Below are the band gaps for 9 crystals that contain yttrium, calculated with PBEsol as implemented in FLEUR. The mean atomic mass column comes straight from the chemical formula rather than from the calculations.

\begin{tabular}{lrrr}
\hline
crystal & structure & band gap (eV) & mean atomic mass (u) \\
\hline
YAlO3 & Pnma & 5.650 & 33 \\
YAl2InO6 & P-3m1 & 2.624 & 35 \\
KYS2 & R-3m & 2.174 & 48 \\
Y2GaN3 & P3m1 & 0.957 & 48 \\
Y3InN4 & I4/mmm & 0.811 & 55 \\
YP & rock salt & 0.000 & 60 \\
TbYNi4 & F-43m & 0.000 & 80 \\
Y5Sb3 & P6\_3/mcm & 0.000 & 101 \\
LaYAu2Bi4 & P4mm & 0.000 & 182 \\
\hline
\end{tabular}

On the whole, a higher mean atomic mass goes along with a smaller band gap in this set.